### Results for crystals of four elements: densities of states near the Fermi level

The table lists the densities of states near the Fermi level of 11 crystals of four elements, calculated with LDA (VWN) in FLEUR. All calculations use structures previously relaxed with PBEsol. The mean atomic mass column is derived from each formula rather than computed.

```
crystal     structure  DOS within 0.2 eV of the Fermi level (states/eV per atom)  mean atomic mass (u)
LiLaPbP2         Pmmm                                                       0.29                 83.00
Ni4CuPdSn2       R-3m                                                       0.55                 80.27
Hf2TiNbSi4       Pmmm                                                       0.51                 76.26
Co2Pd2SiGe       P3m1                                                       0.64                 71.90
Hf2TiNb2N5       Immm                                                       0.43                 66.07
Zr3HfCN3        Pm-3m                                                       0.28                 63.27
Zr2NbCN2         P3m1                                                       0.31                 52.56
AlGa3As2N2       P3m1                                                       0.13                 51.75
ZrTi2MoSi4       Pmmm                                                       0.56                 49.41
Al4NiCu2Ru       Pmmm                                                       0.35                 49.35
HfTi3CN3        Pm-3m                                                       0.34                 47.02
```

Of all entries, Co2Pd2SiGe reaches the highest density of states near the Fermi level (0.64 states/eV per atom) and AlGa3As2N2 the lowest (0.13 states/eV per atom). No clear link between the density of states near the Fermi level and the mean atomic mass appears in these data.